For 11 crystals of space group I-4, the elastic constant C33, mean nearest-neighbour distance and elastic constant C13 were computed at the MACE-MPA-0 level in MACE and are listed here.

\begin{tabular}{lrrr}
\hline
crystal & C33 (GPa) & mean nearest-neighbour distance (Å) & C13 (GPa) \\
\hline
ZrHfTiSiO8 & 266.45 & 1.83 & 122.5 \\
Zn4SiSnO8 & 142.92 & 1.86 & 95.6 \\
ZnSi2GeN4 & 178.10 & 1.87 & 133.8 \\
BPS4 & 57.70 & 1.96 & 28.0 \\
ScHf2TaO8 & 286.17 & 2.01 & 76.5 \\
HfWS4 & 26.74 & 2.29 & 16.0 \\
Be2GeSnAs4 & 106.27 & 2.34 & 49.2 \\
AlCdCuHgSe4 & 57.75 & 2.51 & 42.0 \\
Be2GeSnSb4 & 85.45 & 2.54 & 48.3 \\
Ta5Nb5Si6 & 381.30 & 2.56 & 187.0 \\
Be2GeSnBi4 & 58.70 & 2.60 & 36.1 \\
\hline
\end{tabular}

In most cases, the crystals with the higher elastic constant C33 also showed the higher elastic constant C13. An exception to this was found in ScHf2TaO8 compared with ZnSi2GeN4: 286.17 GPa against 178.10 GPa for the elastic constant C33, which is higher for ScHf2TaO8, but 76.5 GPa against 133.8 GPa for the elastic constant C13, which is lower for ScHf2TaO8.

Ta5Nb5Si6 came out with the highest elastic constant C13, 187.0 GPa, while HfWS4 had the lowest elastic constant C13, 16.0 GPa. The mean elastic constant C13 was 134.7 GPa among the 4 crystals that contain silicon and 42.3 GPa among the rest. The elastic constant C13 fell steadily along Be2GeSnAs4 49.2 GPa, Be2GeSnSb4 48.3 GPa, Be2GeSnBi4 36.1 GPa, a series in which one element was replaced by the next one down its group.